### Table of defect formation energy and density of states near the Fermi level: point defects in crystals that contain oxygen

This table covers 10 point defects in crystals that contain oxygen. Their defect formation energy and density of states near the Fermi level come from r2SCAN calculations run in VASP 6.6.1.

```
crystal     crystal structure                                      defect  defect formation energy (eV)  DOS within 0.4 eV of the Fermi level (states/eV per atom)
Mg2BiO4                spinel                 O vacancy, cell of 27 atoms                           1.3                                                       0.19
TaNb2VO8                 Cmm2  Nb vacancy (site 2 of 2), cell of 23 atoms                           4.2                                                       0.20
Ba2TiNbO6              P4/mmm         Ti-on-Ba antisite, cell of 30 atoms                           4.2                                                       0.27
AuO                      C2/c  Au vacancy (next to 4 O), cell of 31 atoms                           1.6                                                       0.30
Sr2TiNbO6              P4/mmm  O vacancy (next to 2 Ti), cell of 29 atoms                           6.6                                                       0.30
TiIr2WO8                 Immm                Ir vacancy, cell of 23 atoms                           1.3                                                       0.35
LaInO                  P4/nmm         In-on-La antisite, cell of 24 atoms                           4.4                                                       0.36
AlSi2O6                  C222            H interstitial, cell of 37 atoms                          -1.6                                                       0.51
RhO2                 P4_2/mnm                 O vacancy, cell of 23 atoms                           3.2                                                       0.60
Ba3HfPb2O9             P4/mmm  Ba vacancy (site 1 of 2), cell of 29 atoms                           9.9                                                       0.66
```

Sorting by the defect formation energy leaves the density of states near the Fermi level without a clear pattern.